### Point defects in crystals that contain germanium and their outward shift of the neighbours and maximum atomic spin moment

The outward shift of the neighbours and maximum atomic spin moment of 12 point defects in crystals that contain germanium follow. They were calculated with the unnamed code, using PBE.

```
crystal,crystal structure,defect,mean outward shift of neighbours (Å),max. spin moment of an atom (μB)
Mg2GeSnO6,R3,"Ge vacancy, cell of 39 atoms",0.30,0.528
Si2GeSnO8,Cmmm,"Si vacancy, cell of 23 atoms",0.17,0.503
HfGeO4,Cmmm,"Hf vacancy, cell of 47 atoms",0.12,0.436
SiGe2Sn3N8,Pm,"Sn vacancy (site 1 of 3), cell of 27 atoms",0.10,0.616
Si3Ge3N8,Pm,"Si vacancy (site 2 of 3), cell of 41 atoms",0.10,0.640
GeSnO4,Cmmm,"Sn vacancy, cell of 23 atoms",0.06,0.668
FeCu2GeS4,I-42m,"Ge vacancy, cell of 31 atoms",0.04,2.946
MnFe2Ge,R-3m,"Mn vacancy, cell of 31 atoms",0.03,2.522
Fe3Ge,Cu3Au type,"Ge-on-Fe antisite, cell of 32 atoms",0.03,2.336
TlGeI3,Cmcm,"Ge-on-I antisite (site 2 of 2), cell of 30 atoms",-0.08,0.194
GeSnS4,–,"Ge vacancy, sheet, cell of 23 atoms",-0.15,0.377
Si7Ge4Sn,Cm,"Ge vacancy (site 1 of 4), cell of 23 atoms",-0.24,0.014
```

The maximum atomic spin moment ranges from 0.014 μB for the Ge vacancy in Si7Ge4Sn to 2.946 μB for the Ge vacancy in FeCu2GeS4. No consistent relation between the outward shift of the neighbours and the maximum atomic spin moment appears in this set. For the 3 crystals that contain iron, the maximum atomic spin moment averages 2.601 μB. The remaining crystals average 0.442 μB.